### Comparison of crystals of two elements by calculated volume per atom and density

The volume per atom and density of 11 crystals of two elements are listed in the table below. All values were calculated with PBE in the unnamed plane-wave code.

```
crystal   structure  volume per atom (Å³)  density (g/cm³)
InP           Pm-3n                 32.88              3.7
Li7Sb         Fm-3m                 18.84              1.9
WSb       CsCl type                 18.46             13.7
ZrF2         P4/mmm                 17.87              4.0
CoSn      CsCl type                 15.62              9.4
Zn2Pt        I4/mmm                 14.80             12.2
CoRu3    Cu3Au type                 13.01             11.6
Ge3N4        P6_3/m                 12.73              5.1
NiCu4      P6_3/mmc                 11.71              8.9
AlO3           R-3m                 11.37              2.7
BP             Pmma                 10.17              3.4
```

Values of the volume per atom range from 10.17 Å³ for BP to 32.88 Å³ for InP. The volume per atom and the density do not appear to be related in any systematic way here. In general, the density equals the mean atomic mass over the volume per atom. When these are expressed in u and Å³, multiplication by 1.6605 yields the density in g/cm³.